Calculated values of minimum direct gaps for crystals that contain phosphorus

The table lists the minimum direct gaps of 8 crystals that contain phosphorus, calculated with PBEsol+SOC in VASP. Structure relaxation had been done earlier with PBEsol. Unlike the other columns, the mean atomic mass came from the formula rather than from the calculations.

| crystal | mean atomic mass (u) | minimum direct gap (eV) |
|---|---|---|
| GaBSbP (P3m1) | 58 | 0.726 |
| BaCd2P2 (P-3m1) | 85 | 0.799 |
| Al3AsP2 (P3m1) | 36 | 2.279 |
| AlP (wurtzite) | 29 | 2.318 |
| Ga3AsP2 (P3m1) | 58 | 1.097 |
| NaAsPI (P4mm) | 64 | 1.146 |
| AlInP2 (P-4m2) | 51 | 1.631 |
| BaMg2P2 (P-3m1) | 50 | 1.656 |

Where the minimum direct gap was larger, the mean atomic mass was usually lower. NaAsPI (minimum direct gap 1.146 eV, mean atomic mass 64 u) and GaBSbP (minimum direct gap 0.726 eV, mean atomic mass 58 u) did not fit: the crystal with the larger minimum direct gap had the higher mean atomic mass.

The largest minimum direct gap in the table belonged to AlP (2.318 eV), the smallest to GaBSbP (0.726 eV). Averaged over the 3 crystals that contain aluminium, the minimum direct gap was 2.076 eV, against 1.085 eV for the rest.